We start with 12 crystals of space group C2/m. Their longitudinal speed of sound, Poisson's ratio and bulk modulus were calculated with PET-OMat-S in UPET 0.3.1, and the table shows the results.

| crystal | longitudinal speed of sound (km/s) | Poisson's ratio | bulk modulus (GPa) |
|---|---|---|---|
| Ta3NbSe8 | 4.188 | 0.178 | 65 |
| NiCu3Ag2 | 4.360 | 0.362 | 128 |
| Al2PtRh | 4.855 | 0.348 | 161 |
| HfW5N6 | 5.216 | 0.299 | 247 |
| Mn3Ga2Fe3 | 5.281 | 0.311 | 142 |
| Fe2Ni3 | 5.463 | 0.297 | 158 |
| YInN2 | 6.212 | 0.247 | 147 |
| TaNb4N5 | 6.706 | 0.335 | 281 |
| TiTaWC3 | 6.794 | 0.255 | 302 |
| YScInN3 | 6.892 | 0.248 | 159 |
| W5Mo3N8 | 6.966 | 0.270 | 378 |
| FeWB8 | 8.730 | 0.211 | 264 |

As a rule, though not without exceptions, the crystals whose longitudinal speed of sound is higher also have a higher bulk modulus. Not every pair follows this pattern. Compare YInN2 and Al2PtRh: YInN2 has the higher longitudinal speed of sound, 6.212 km/s to 4.855 km/s, and still its bulk modulus, 147 GPa, is lower than the 161 GPa of Al2PtRh. Another exception is found with Fe2Ni3 and HfW5N6. Fe2Ni3 has the higher longitudinal speed of sound of the two (5.463 km/s against 5.216 km/s), yet its bulk modulus is lower than that of HfW5N6 (158 GPa against 247 GPa). Compare YScInN3 and W5Mo3N8. Their longitudinal speed of sound is very similar, 6.892 km/s against 6.966 km/s, while the bulk modulus is 159 GPa for YScInN3 and 378 GPa for W5Mo3N8.